### Maximum zone-centre phonon frequency without LO shift and mean nearest-neighbour distance for a set of crystals of space group P-43m

For 7 crystals of space group P-43m, the maximum zone-centre phonon frequency without LO shift and mean nearest-neighbour distance were calculated with r2SCAN, using VASP 6.6.1, and are given in the following table. The mean atomic mass is determined by the formula alone and requires no calculation.

```
crystal,mean atomic mass (u),"max. phonon at Γ, no LO shift (cm⁻¹)",mean nearest-neighbour distance (Å)
In3BN4,51.4,688.84,1.84
Al4As3P,45.5,400.98,2.41
Ga3InP4,56.0,368.29,2.39
Ga4BiP3,72.6,331.30,2.43
Mg3Sb2P4,48.9,311.20,2.64
Cd4Se3S,89.8,254.74,2.60
CdHg3Se4,128.8,174.41,2.67
```

Crystals with a larger mean nearest-neighbour distance tend to have a lower maximum zone-centre phonon frequency without LO shift. The tendency does not hold for Al4As3P and Ga3InP4. With a mean nearest-neighbour distance of 2.41 Å, Al4As3P exceeds Ga3InP4 (2.39 Å), but the maximum zone-centre phonon frequency without LO shift of Al4As3P, 400.98 cm⁻¹, is higher than that of Ga3InP4, 368.29 cm⁻¹. The maximum zone-centre phonon frequency without LO shift ranges from 174.41 cm⁻¹ for CdHg3Se4 to 688.84 cm⁻¹ for In3BN4.